The table lists the surface energy and work function of 15 films with (11-20) faces that contain nitrogen, as calculated with PBE in the unnamed plane-wave code.

```
crystal	crystal structure	film	surface energy (J/m²)	work function (eV)
ZrTiN2(11-20)	R-3m	4.7 Å	2.63	3.08
HfMoN2(11-20)	P-6m2	7.3 Å	1.16	3.19
ZrHfCN(11-20)	R3m	4.9 Å	3.20	3.30
HfTiCN(11-20)	R3m	9.5 Å	3.07	3.30
ZrTiInN(11-20)	P-6m2	6.4 Å	1.58	3.32
Zr2Hf2N3(11-20)	R3m	8.1 Å	2.25	3.34
ZrHfNbN3(11-20)	P3m1	4.8 Å	2.47	3.54
Ta6C2N(11-20)	P312	5.4 Å	3.39	3.76
ZrTaN2(11-20)	P-6m2	4.6 Å	2.29	3.78
NbMoN2(11-20)	P3m1	7.3 Å	2.47	3.85
TiNb3N4(11-20)	P-6m2	5.9 Å	2.67	3.97
Nb2WCN2(11-20)	P3m1	4.4 Å	3.04	3.99
HfWN2(11-20)	P-6m2	4.4 Å	2.48	4.02
WMoN2(11-20)	P3m1	7.3 Å	1.25	4.17
MoN(11-20)	P6_3/mmc	5.7 Å	2.20	4.17
```

The surface energy ranges from 1.16 J/m² for HfMoN2(11-20) to 3.39 J/m² for Ta6C2N(11-20). For these crystals, the work function cannot be judged from the surface energy, as no clear trend is seen.